The data cover 9 films with (10-10) faces. Their mean nearest-neighbour distance and surface energy were computed in UPET at the PET-OMAD-S+D3(BJ) level.

| crystal | crystal structure | film | mean nearest-neighbour distance (Å) | surface energy (J/m²) |
|---|---|---|---|---|
| GaAlN2(10-10) | R-3m | 4.3 Å | 1.84 | 3.52 |
| ScGaN2(10-10) | R-3m | 4.5 Å | 1.92 | 2.95 |
| AlGa5N6(10-10) | P31m | 9.5 Å | 1.88 | 2.27 |
| AlInO3(10-10) | P6_3/mmc | 11.3 Å | 1.91 | 1.48 |
| ZnO(10-10) | wurtzite | 8.4 Å | 1.90 | 1.30 |
| AlP(10-10) | wurtzite | 10.0 Å | 2.31 | 1.17 |
| GaAs(10-10) | wurtzite | 3.4 Å | 2.40 | 0.75 |
| ZnS(10-10) | wurtzite | 16.4 Å | 2.27 | 0.75 |
| InAs(10-10) | wurtzite | 3.7 Å | 2.59 | 0.64 |

A larger mean nearest-neighbour distance tends to go with a lower surface energy. The rule does not hold for every pair. ScGaN2(10-10) and ZnO(10-10) form an exception. The mean nearest-neighbour distance of ScGaN2(10-10) is 1.92 Å, against 1.90 Å for ZnO(10-10). The surface energy of ScGaN2(10-10) is 2.95 J/m², which is higher than the 1.30 J/m² of ZnO(10-10). ScGaN2(10-10) and AlInO3(10-10) have nearly the same mean nearest-neighbour distance, at 1.92 Å and 1.91 Å. Their values of the surface energy differ clearly, at 2.95 J/m² and 1.48 J/m². For the 3 crystals that contain nitrogen, the surface energy averages 2.91 J/m². For all others it averages 1.01 J/m².